# Table of density, volume per atom and Young's modulus for crystals of space group Pm

Listed here are 8 crystals of space group Pm and their density, volume per atom and Young's modulus, each value calculated by UPET with PET-MAD-S 1.6.

| crystal | density (g/cm³) | volume per atom (Å³) | Young's modulus (GPa) |
|---|---|---|---|
| B8PN7 | 3.412 | 6.6 | 707.7 |
| Ge2SnN4 | 5.555 | 13.7 | 151.6 |
| Hf2SiGe3N8 | 6.326 | 13.4 | 86.3 |
| Zr2As3S12N | 2.953 | 25.2 | 27.2 |
| ZrSi3Ge2N8 | 4.231 | 12.1 | 91.0 |
| Pd4SiGe3 | 8.787 | 15.9 | 136.0 |
| Ta8CN7 | 12.333 | 13.1 | 188.2 |
| Nb3GeSnC3 | 6.201 | 16.9 | 81.2 |

- The Young's modulus of B8PN7, 707.7 GPa, is the highest in the table. That of Zr2As3S12N, 27.2 GPa, is the lowest.
- Volume per atom tends to be smaller where Young's modulus is higher.
- One exception: the Young's modulus of Ge2SnN4 is higher than that of ZrSi3Ge2N8, 151.6 GPa against 91.0 GPa, yet its volume per atom, 13.7 Å³, is larger than 12.1 Å³.
- Pd4SiGe3 is another exception: its Young's modulus is higher than that of Hf2SiGe3N8 (136.0 GPa against 86.3 GPa), yet its volume per atom is larger (15.9 Å³ against 13.4 Å³).
- The 5 crystals that contain germanium have a mean Young's modulus of 109.2 GPa, the rest 307.7 GPa.